**Calculated maximum atomic spin moments for crystals of three elements**

The maximum atomic spin moments shown for these 9 crystals of three elements come from TPSS calculations run in VASP. The geometries used here had been relaxed with PBEsol. The mean atomic mass is derived from the formula alone.

```
crystal,mean atomic mass (u),max. spin moment of an atom (μB)
Ti2MnO4 (spinel),30.67,4.169
NaFeO2 (C2/m),27.71,3.820
MnIrSb (half-Heusler),122.97,3.266
Fe2Pd3Pt3 (P4mm),127.02,3.250
FeNi6Pt (Fm-3m),75.39,3.007
Fe2Ni9Pd (Cmmm),62.20,2.852
Fe3Co4Ni5 (Pmm2),58.06,2.739
CrPdO2 (C2/m),47.60,2.608
CoHgO2 (R3m),72.88,0.957
```

Sorting the table by maximum atomic spin moment leaves the mean atomic mass without a clear pattern. The maximum atomic spin moment ranges from 0.957 μB for CoHgO2 to 4.169 μB for Ti2MnO4.